Listed here are 13 point defects in crystals that contain indium together with their gap between filled and empty levels and maximum shift of a host atom. The values come from r2SCAN+D3(BJ)-ATM calculations run in the unnamed code.

| crystal | crystal structure | defect | gap between filled and empty levels (eV) | max. shift of a host atom (Å) |
|---|---|---|---|---|
| Al2InP3 | P3m1 | P vacancy (next to 3 Al and 1 In), −2.4% biaxial strain in the (0001) plane, cell of 23 atoms | 0.0 | 0.79 |
| GaIn3Sb4 | I-42m | In vacancy (site 2 of 2), cell of 39 atoms | 0.0 | 0.41 |
| Sc2GaInO6 | Cm | O vacancy (next to 2 Ga), cell of 29 atoms | 3.0 | 0.40 |
| In2CuAgS4 | P-4m2 | In vacancy, cell of 31 atoms | 0.0 | 0.32 |
| Sc2AlInO6 | R3 | O vacancy (site 1 of 2), cell of 39 atoms | 2.4 | 0.30 |
| InN | wurtzite | In vacancy, cell of 35 atoms | 0.0 | 0.28 |
| AlIn3Sb3N | R3m | In-on-Al antisite, +1.2% biaxial strain in the (0001) plane, cell of 32 atoms | 0.0 | 0.24 |
| In2O3 | R-3c | O vacancy, cell of 39 atoms | 1.4 | 0.22 |
| Ga3InSb4 | Amm2 | Ga interstitial, cell of 33 atoms | 0.0 | 0.18 |
| AlIn3P4 | P-43m | In-on-Al antisite, cell of 32 atoms | 1.7 | 0.15 |
| InHO2 | Pmn2_1 | O vacancy (site 2 of 2), cell of 31 atoms | 2.1 | 0.15 |
| AlIn5As6 | Cm | Al interstitial, cell of 37 atoms | 0.0 | 0.13 |
| GaInSeS | P3m1 | Se-on-S antisite (next to 3 In), cell of 32 atoms | 1.1 | 0.03 |

The maximum shift of a host atom ranges from 0.03 Å for the Se-on-S antisite in GaInSeS to 0.79 Å for the P vacancy in Al2InP3. Across these entries, the gap between filled and empty levels and the maximum shift of a host atom vary without an evident pattern between them.